We calculated the maximum atomic spin moment and formation energy of 17 crystals that contain sodium with PBE+U, running the calculations in VASP 6.6.1. The table gathers the results. The mean atomic mass is listed for convenience. It is taken from the formula, not from the calculations.

```json
[
  {"crystal": "Na3LiNi4F12", "structure": "Pm", "max. spin moment of an atom (μB)": 1.83, "mean atomic mass (u)": 27, "formation energy (eV/atom)": -2.63},
  {"crystal": "NaCrSn2O6", "structure": "C2/c", "max. spin moment of an atom (μB)": 2.97, "mean atomic mass (u)": 41, "formation energy (eV/atom)": -2.06},
  {"crystal": "K2Na4Mn3O6", "structure": "C2/c", "max. spin moment of an atom (μB)": 4.51, "mean atomic mass (u)": 29, "formation energy (eV/atom)": -1.65},
  {"crystal": "NaCrCoO4", "structure": "Pmmn", "max. spin moment of an atom (μB)": 2.11, "mean atomic mass (u)": 28, "formation energy (eV/atom)": -1.80},
  {"crystal": "Cs3NaFe2F8", "structure": "C2", "max. spin moment of an atom (μB)": 3.76, "mean atomic mass (u)": 49, "formation energy (eV/atom)": -2.79},
  {"crystal": "Na3Mn2F7", "structure": "I4/mmm", "max. spin moment of an atom (μB)": 4.64, "mean atomic mass (u)": 26, "formation energy (eV/atom)": -2.89},
  {"crystal": "NaCrAgF6", "structure": "P321", "max. spin moment of an atom (μB)": 2.83, "mean atomic mass (u)": 33, "formation energy (eV/atom)": -2.53},
  {"crystal": "NaNiHg2F7", "structure": "Imma", "max. spin moment of an atom (μB)": 1.85, "mean atomic mass (u)": 56, "formation energy (eV/atom)": -2.00},
  {"crystal": "Na5FeF8", "structure": "R-3m", "max. spin moment of an atom (μB)": 4.43, "mean atomic mass (u)": 23, "formation energy (eV/atom)": -2.90},
  {"crystal": "Na2V2O5F2", "structure": "C2/c", "max. spin moment of an atom (μB)": 0.00, "mean atomic mass (u)": 24, "formation energy (eV/atom)": -2.53},
  {"crystal": "NaCaFeF6", "structure": "P-31c", "max. spin moment of an atom (μB)": 4.43, "mean atomic mass (u)": 26, "formation energy (eV/atom)": -3.30},
  {"crystal": "NaMn3Fe2O8", "structure": "R3m", "max. spin moment of an atom (μB)": 4.30, "mean atomic mass (u)": 31, "formation energy (eV/atom)": -1.81},
  {"crystal": "Na6VMn2F18", "structure": "P-3m1", "max. spin moment of an atom (μB)": 2.97, "mean atomic mass (u)": 24, "formation energy (eV/atom)": -2.90},
  {"crystal": "Na2ScNiF7", "structure": "Imma", "max. spin moment of an atom (μB)": 1.84, "mean atomic mass (u)": 26, "formation energy (eV/atom)": -3.31},
  {"crystal": "Na4V2O7", "structure": "C2/m", "max. spin moment of an atom (μB)": 0.00, "mean atomic mass (u)": 24, "formation energy (eV/atom)": -2.30},
  {"crystal": "Ba2Na3VO6", "structure": "Fddd", "max. spin moment of an atom (μB)": 0.00, "mean atomic mass (u)": 41, "formation energy (eV/atom)": -2.34},
  {"crystal": "NaNiSiO4", "structure": "P2_12_12_1", "max. spin moment of an atom (μB)": 2.15, "mean atomic mass (u)": 25, "formation energy (eV/atom)": -2.13}
]
```

It is worth checking whether maximum atomic spin moment and formation energy are related. In this table they show no clear connection. Compare Na3LiNi4F12 and Na2ScNiF7. Their maximum atomic spin moment is almost identical (1.83 μB and 1.84 μB), while their formation energy differs clearly (−2.63 eV/atom and −3.31 eV/atom). If we take only the crystals that contain vanadium, there are 4 of them, and their mean maximum atomic spin moment is 0.74 μB. The remaining ones come to 3.20 μB.